### Crystals of the WC type: Fermi velocity, density of states near the Fermi level and lattice parameter a

The table below gives Fermi velocity, density of states near the Fermi level and lattice parameter a for 10 crystals of the WC type, all calculated with vdW-DF-C09 using SIESTA 5.4.2.

\begin{tabular}{lrrr}
\hline
crystal & mean Fermi velocity (×10⁵ m/s) & DOS within 0.2 eV of the Fermi level (states/eV per atom) & a (Å) \\
\hline
NiPt & 2.412 & 1.75 & 2.685 \\
NbP & 3.116 & 0.27 & 3.304 \\
TaP & 3.643 & 0.15 & 3.291 \\
NbC & 3.705 & 0.81 & 3.037 \\
TaC & 3.767 & 0.81 & 3.030 \\
RhW & 4.903 & 0.85 & 2.767 \\
RuW & 5.167 & 0.80 & 2.762 \\
MoC & 5.641 & 0.21 & 2.900 \\
MoP & 6.293 & 0.38 & 3.220 \\
WP & 6.874 & 0.38 & 3.225 \\
\hline
\end{tabular}

Lattice parameter a ranges from 2.685 Å for NiPt up to 3.304 Å for NbP. Where the lattice parameter a is larger, the density of states near the Fermi level is usually lower.

One exception is MoP: its lattice parameter a is larger than that of MoC (3.220 Å against 2.900 Å), yet its density of states near the Fermi level is higher (0.38 states/eV per atom against 0.21 states/eV per atom). Mean lattice parameter a: 3.260 Å for the 4 crystals that contain phosphorus, 2.864 Å for all others.